# Table: density and mean nearest-neighbour distance for crystals of four elements

Below are calculated density and mean nearest-neighbour distance for 18 crystals of four elements. The method throughout is PET-MAD-S 1.6+D3(BJ), and the code is UPET 0.3.1.

```
crystal,density (g/cm³),mean nearest-neighbour distance (Å)
Ti2Pt2SiGe (R3m),9.598,2.53
Bi3SbTe4Se2 (Pm),7.314,3.00
ZrHfGe2O8 (Pmm2),7.132,1.93
GaTlTeSe (R3m),6.602,2.66
Sr2MgWO6 (I4/m),6.510,2.07
Sb4Te2Se3S (Pm),5.914,2.79
CdCu2GeSe4 (I-42m),5.739,2.43
Al2In2AsN3 (Cm),5.484,2.02
ScSbTeSe2 (P2/m),5.482,2.75
Cd3TeSeS (P3m1),5.480,2.62
MgZn4Te4Se (Imm2),5.248,2.60
Sc4AlInN6 (Cmmm),5.126,2.15
Al3Ga2In5As10 (Pm),5.095,2.50
Zn2GeSnS6 (R3),4.535,2.39
AlGa3As2P2 (Cm),4.380,2.38
LiIn2AgS4 (I-4),4.220,2.45
AlGaIn2P4 (R3m),4.125,2.40
Na3Li3I2Cl4 (P2/m),3.043,2.70
```

Of all the entries, Ti2Pt2SiGe has the highest density, at 9.598 g/cm³, and Na3Li3I2Cl4 has the lowest, at 3.043 g/cm³. Knowing the mean nearest-neighbour distance of a crystal here does not tell you much about its density. Although GaTlTeSe and Na3Li3I2Cl4 are close in mean nearest-neighbour distance (2.66 Å and 2.70 Å), they are well apart in density (6.602 g/cm³ and 3.043 g/cm³). If we take only the 4 crystals that contain germanium, the density averages 6.751 g/cm³. Over the remaining crystals it averages 5.287 g/cm³.

Keep in mind that these calculations say nothing about whether every one of these crystals can actually be made. Some exist only on paper.